# Density, maximum zone-centre phonon frequency without LO shift and minimum optical phonon frequency of crystals that contain oxygen

Calculations with MACE-MPA-0+D3(BJ) in MACE gave the density, maximum zone-centre phonon frequency without LO shift and minimum optical phonon frequency of the 7 crystals that contain oxygen listed here. Mean atomic masses were taken from the composition given by each formula and were not part of the calculated results.

```
crystal,density (g/cm³),"max. phonon at Γ, no LO shift (cm⁻¹)",mean atomic mass (u),min. optical phonon at Γ (cm⁻¹)
CdH2O2 (P-3m1),4.8,3712.4,29.3,225
LaNb2AlO8 (C2),5.0,787.5,40.0,88
Ba2TiPbO6 (Amm2),7.0,672.2,62.6,77
Ga2Ge4O11 (P-1),4.0,918.7,35.6,-114
CaTiO3 (cubic perovskite),3.9,586.7,27.2,-114
HfSiGe2O8 (P3m1),3.0,1072.1,40.0,-134
TaAl3O7 (Cmmm),5.4,923.1,34.0,-331
```

The minimum optical phonon frequency ranged from −331 cm⁻¹ for TaAl3O7 to 225 cm⁻¹ for CdH2O2. Sorting the crystals by density left their values of minimum optical phonon frequency without any clear pattern.

The phonon frequencies in the table were recorded with imaginary values shown as negative ones. Any such value indicated that the structure was unstable in this form.